## Calculated ionisation energy and band gap of films that contain yttrium

The table below lists the ionisation energy and band gap of 10 films that contain yttrium, as calculated with PBEsol in Quantum ESPRESSO 7.5.

| crystal | crystal structure | film | ionisation energy (eV) | band gap (eV) |
|---|---|---|---|---|
| YF3(10-10) | P-3m1 | 6.8 Å | 8.93 | 7.157 |
| YNbO4(001) | P2/c | 5.3 Å | 7.27 | 4.112 |
| YAlO3(100) | Pnma | 10.7 Å | 6.34 | 3.586 |
| YAuO2(10-10) | P6_3/mmc | 15.3 Å | 5.50 | 2.598 |
| YHSe(11-20) | P-6m2 | 9.5 Å | 4.76 | 1.621 |
| YScInN3(010) | Imm2 | 9.4 Å | 3.93 | 1.195 |
| LaYO3(11-20) | P3m1 | 5.7 Å | 3.89 | 2.533 |
| La2YCu3O6(110) | C2/m | 10.8 Å | 3.87 | 2.275 |
| Y2Al5In3N10(11-20) | – | 8 Å, Y at the surface | 3.68 | 1.457 |
| YSc2InN4(010) | C2/m | 8.2 Å | 3.55 | 0.698 |

The band gap is largest for YF3(10-10), with 7.157 eV, and smallest for YSc2InN4(010), with 0.698 eV. A higher ionisation energy is usually accompanied by a larger band gap in this table. Not every pair follows the trend. YHSe(11-20), whose ionisation energy is higher than that of LaYO3(11-20) (4.76 eV versus 3.89 eV), has a band gap of 1.621 eV, which is smaller than the 2.533 eV found for LaYO3(11-20). The 3 crystals that contain indium have a mean band gap of 1.117 eV, compared with 3.412 eV for the others.